A comparison of distance to the site's neighbours and density of states near the Fermi level across indium-doped crystals

The table below lists the distance to the site's neighbours and density of states near the Fermi level of 10 indium-doped crystals, all calculated with PBEsol in GPAW 26.7.0.

| crystal | crystal structure | defect | mean distance to neighbours (Å) | DOS within 0.4 eV of the Fermi level (states/eV per atom) |
|---|---|---|---|---|
| ScAuSi | P-6m2 | In-doped, cell of 24 atoms | 2.61 | 0.39 |
| ZrTiSi4 | F222 | In-doped, cell of 36 atoms | 2.94 | 0.38 |
| MoC | NiAs type | In-doped, cell of 36 atoms | 2.31 | 0.38 |
| Li5Tl2 | R-3m | In-doped, cell of 28 atoms | 3.05 | 0.35 |
| LiAuSn2 | P-3m1 | In-doped, cell of 36 atoms | 2.97 | 0.33 |
| Li5AlAgSn | R3m | In-doped, cell of 32 atoms | 3.04 | 0.30 |
| CaAl2Si2 | P-3m1 | In-doped, cell of 30 atoms | 2.69 | 0.21 |
| CdSiTeC | R3m | In-doped, cell of 28 atoms | 2.22 | 0.20 |
| Si3Pb | P-4m2 | In-doped, cell of 32 atoms | 2.55 | 0.19 |
| Mg2CdSnSe4 | P4/mmm | In-doped, cell of 32 atoms | 2.83 | 0.11 |

For these crystals, the distance to the site's neighbours and the density of states near the Fermi level appear to vary independently of one another. The highest density of states near the Fermi level in the table belongs to In-doped ScAuSi (0.39 states/eV per atom), and the lowest to In-doped Mg2CdSnSe4 (0.11 states/eV per atom).